### Point defects in crystals that contain titanium and their calculated maximum gap near the Fermi level and maximum atomic spin moment

The table below lists the maximum gap near the Fermi level and maximum atomic spin moment of 12 point defects in crystals that contain titanium, all calculated with r2SCAN in VASP 6.6.1. These calculations start from structures relaxed with PBE, not with the method used for the properties themselves.

| crystal | crystal structure | defect | max. gap near the Fermi level (eV) | max. spin moment of an atom (μB) |
|---|---|---|---|---|
| Mg2TiGeO6 | R3 | Mg-on-Ti antisite, cell of 40 atoms | 3.59 | 0.203 |
| HfTi3O8 | P2/m | 12.5% F | 2.49 | 0.467 |
| ZrHf2TiO8 | Pm | Cl-doped, cell of 24 atoms | 3.04 | 0.130 |
| PbTiO3 | P4mm | Cl-doped, cell of 30 atoms | 2.39 | 0.284 |
| Ti2Pt2SiGe | R3m | V-doped, −0.8% biaxial strain in the (0001) plane, cell of 24 atoms | 0.32 | 1.486 |
| HfTiS4 | Pc | S vacancy (site 3 of 4), cell of 23 atoms | 0.66 | 0.691 |
| Sr2TiSnO6 | C2/m | Sr vacancy, cell of 29 atoms | 3.31 | 0.177 |
| TiWO5 | Pmc2_1 | O vacancy (site 5 of 5), cell of 27 atoms | 2.29 | 0.582 |
| Sr3Ti2SnO9 | P4/mmm | P-doped, cell of 30 atoms | 1.51 | 0.330 |
| Ba2ZrTiO6 | P4mm | 16.7% N | 0.63 | 0.549 |
| ZrTiPb2O6 | Pmm2 | 25% Bi | 2.68 | 0.437 |
| BaSrTi2O6 | R3m | Ti vacancy (site 2 of 2), cell of 29 atoms | 0.89 | 0.863 |

On the whole, the maximum gap near the Fermi level is smaller where the maximum atomic spin moment is larger. The trend does not hold for the Mg-on-Ti antisite in Mg2TiGeO6 and Cl-doped ZrHf2TiO8. With 0.203 μB, the Mg-on-Ti antisite in Mg2TiGeO6 has the larger maximum atomic spin moment (against 0.130 μB for Cl-doped ZrHf2TiO8), but its maximum gap near the Fermi level is larger: 3.59 eV against 3.04 eV. The maximum atomic spin moment ranges from 0.130 μB for Cl-doped ZrHf2TiO8 to 1.486 μB for V-doped Ti2Pt2SiGe.